### Crystals that contain hafnium: minimum direct gaps

Calculations with SIESTA 5.4.2 at the BLYP level have now been completed for 13 crystals that contain hafnium, and the table gives their minimum direct gaps. Relaxation of the structures had been done with r2SCAN before this step. As for the mean atomic mass, it is given by the formula rather than computed. From calculations of this kind alone, it cannot be said whether every one of these crystals can be made. Some exist only on paper.

| crystal | mean atomic mass (u) | minimum direct gap (eV) |
|---|---|---|
| HfO2 (C2/m) | 70 | 5.147 |
| HfSi2GeO8 (P3m1) | 36 | 4.095 |
| ZrHfSi2O8 (Imm2) | 38 | 3.026 |
| HfWSi2O8 (Imm2) | 46 | 0.276 |
| HfO2 (P4_2/nmc) | 70 | 4.756 |
| HfPbO3 (cubic perovskite) | 87 | 2.579 |
| Zr2HfGeO8 (Cm) | 47 | 3.616 |
| Ca2HfO4 (Pbam) | 46 | 3.928 |
| HfO2 (P2_1/c) | 70 | 4.113 |
| HfSiO4 (I4_1/amd) | 45 | 5.677 |
| HfO2 (rutile) | 70 | 3.930 |
| ZrHf2GeO8 (R3m) | 54 | 2.296 |
| SrHf2PbO6 (P-6m2) | 75 | 2.662 |

No clear connection between mean atomic mass and minimum direct gap appears in these results. The largest minimum direct gap in the table belongs to HfSiO4, at 5.677 eV, and the smallest to HfWSi2O8, at 0.276 eV.